The table lists the net spin moments per atom of 9 crystals of two elements, calculated with rSCAN in VASP 6.6.1. Before these calculations, the structures were relaxed with a different method, PBEsol. The column for mean atomic mass is derived from the formula rather than from the calculations.

| crystal | mean atomic mass (u) | net moment per atom (μB) |
|---|---|---|
| NiPt (Imm2) | 126.9 | 0.6 |
| CoIr (R-3m) | 125.6 | 0.0 |
| GdZn (CsCl type) | 111.3 | 3.8 |
| MnTe (NiAs type) | 91.3 | 0.0 |
| YFe5 (P6/mmm) | 61.4 | 1.9 |
| NiCu (C2) | 61.1 | 0.2 |
| FeCo (CsCl type) | 57.4 | 2.4 |
| Ru3O4 (Fd-3m) | 52.5 | 0.0 |
| Fe3O4 (Fd-3m) | 33.1 | 0.6 |

For YFe5 the mean atomic mass is 61.4 u and for NiCu it is 61.1 u, almost the same. Their net spin moment per atom, at 1.9 μB and 0.2 μB, is clearly different. In this table, the mean atomic mass and the net spin moment per atom show no clear relation to each other.